Work function and density of states near the Fermi level for a set of films with (001) faces

We calculated the work function and density of states near the Fermi level of 11 films with (001) faces with r2SCAN+SOC. The runs were done in the unnamed plane-wave code. The table shows the results. Before these calculations, the structures were relaxed with PBEsol.

```
crystal,crystal structure,film,work function (eV),DOS within 0.2 eV of the Fermi level (states/eV per atom)
HfN(001),rock salt,13.5 Å,2.1,0.26
Ni2PtSi3(001),–,"8 Å, Pt at the surface",4.8,0.34
PtIrSi2(001),P2_1/m,6.0 Å,4.6,0.35
Ni2PdSi3(001),–,"8 Å, Pd at the surface",4.7,0.39
NiSi(001),–,"8 Å, Ni at the surface",4.4,0.40
RhGe(001),Pnma,12.9 Å,4.7,0.42
ZrHf2MoPb2(001),Immm,22.7 Å,4.1,0.45
W2C(001),Pbcn,10.4 Å,4.0,0.58
TiNi2Si3(001),–,"8 Å, Ti at the surface",3.8,0.74
WSi2(001),I4/mmm,3.9 Å,4.6,0.90
Ti6Al5Ga(001),C2/m,5.9 Å,4.2,1.14
```

- The work function ranges from 2.1 eV for HfN(001) to 4.8 eV for Ni2PtSi3(001).
- The density of states near the Fermi level varies without a clear pattern as the work function changes.
- Among the crystals, 6 contain silicon. On average, their work function is 4.5 eV. The remaining crystals average 3.8 eV.